# Computed electron affinity, surface energy and band gap of films that contain tin

Unnamed-code calculations at the PBEsol level provide the electron affinity, surface energy and band gap listed here for 9 films that contain tin.

```
crystal             crystal structure    film  electron affinity (eV)  surface energy (J/m²)  band gap (eV)
SnPb4Se5(110)                  I4/mmm  12.1 Å                     3.6                    0.2          0.630
MgSn2Pb2Se5(010)                 Imm2  12.0 Å                     3.6                    0.2          0.490
MoSnO4(110)                    I4_1md   4.7 Å                     3.9                    0.2          2.823
SrCdSnH2(11-20)                  P3m1  14.2 Å                     3.9                    0.6          0.241
SnSe(001)                   rock salt   8.9 Å                     3.9                    0.3          0.184
Si4Ge3SnC2(010)                    Cm   3.6 Å                     4.0                    0.9          0.860
Ge3Sn3Te3SeS2(010)                 Cm   6.2 Å                     4.1                    0.4          0.450
Ge2SnTe2Se(010)                    Cm  10.4 Å                     4.2                    0.4          0.394
CdSnO3(11-20)                     R-3   5.5 Å                     5.3                    1.1          1.398
```

Surface energy and electron affinity tend to rise together here: a larger electron affinity mostly comes with a higher surface energy. Ge2SnTe2Se(010) and Si4Ge3SnC2(010) go against this tendency. The electron affinity of Ge2SnTe2Se(010) is larger (4.2 eV against 4.0 eV), but its surface energy is lower (0.4 J/m² against 0.9 J/m²).